Memo on outward shift of the neighbours, maximum shift of a host atom and defect formation energy of carbon vacancies

The table below lists the outward shift of the neighbours, maximum shift of a host atom and defect formation energy of 16 carbon vacancies, which I calculated with PET-OMat-S in UPET 0.3.1.

```
crystal	crystal structure	defect	mean outward shift of neighbours (Å)	max. shift of a host atom (Å)	defect formation energy (eV)
Si7C	P-43m	C vacancy, cell of 31 atoms	0.00	0.04	3.203
Zr3HfC3N	R3m	C vacancy (site 2 of 3), cell of 31 atoms	0.07	0.07	1.659
Zr3CN2	P-3m1	C vacancy, cell of 23 atoms	0.07	0.07	1.655
Hf4C3N	R-3m	C vacancy (site 1 of 2), cell of 31 atoms	0.07	0.08	2.100
HfC	I4/mmm	C vacancy, +1% biaxial strain in the (001) plane, cell of 31 atoms	0.09	0.09	-0.757
Hf2Ti4C3N3	Cm	C vacancy (site 3 of 3), cell of 23 atoms	0.10	0.11	1.249
NbSi3C4	P3m1	C vacancy (site 1 of 4), cell of 31 atoms	0.11	0.12	2.759
MoSi2C3	P3m1	C vacancy (site 2 of 6), cell of 47 atoms	0.08	0.12	3.203
Nb3C2I	P-3m1	C vacancy, cell of 23 atoms	0.04	0.14	1.385
SiC7	P-42m	C vacancy (site 2 of 3), −1% biaxial strain in the (001) plane, cell of 31 atoms	-0.02	0.28	3.246
GeC3	P-4m2	C vacancy (next to 2 C), cell of 31 atoms	0.34	0.35	-0.854
Si5PbC6	Cm	C vacancy (site 2 of 6), cell of 23 atoms	0.39	0.46	1.759
TaSiC2	P3m1	C vacancy (site 6 of 6), cell of 35 atoms	0.05	0.52	0.995
Si8GeC3	Cm	C vacancy (site 2 of 3), cell of 35 atoms	0.54	0.64	0.995
SiC5	P3m1	C vacancy (site 2 of 5), +0.75% biaxial strain in the (0001) plane, cell of 53 atoms	-0.43	1.60	0.262
Si2GeC	Cm	C vacancy, +2% biaxial strain in the (10-10) plane, cell of 31 atoms	-0.25	1.63	-2.108
```

There is no consistent pattern linking outward shift of the neighbours to maximum shift of a host atom among these entries. Of all entries, the C vacancy in Si8GeC3 shows the largest outward shift of the neighbours (0.54 Å), while the C vacancy in SiC5 shows the smallest outward shift of the neighbours (−0.43 Å). I treat the defects as neutral, with energies for exchanging atoms with the pure elements.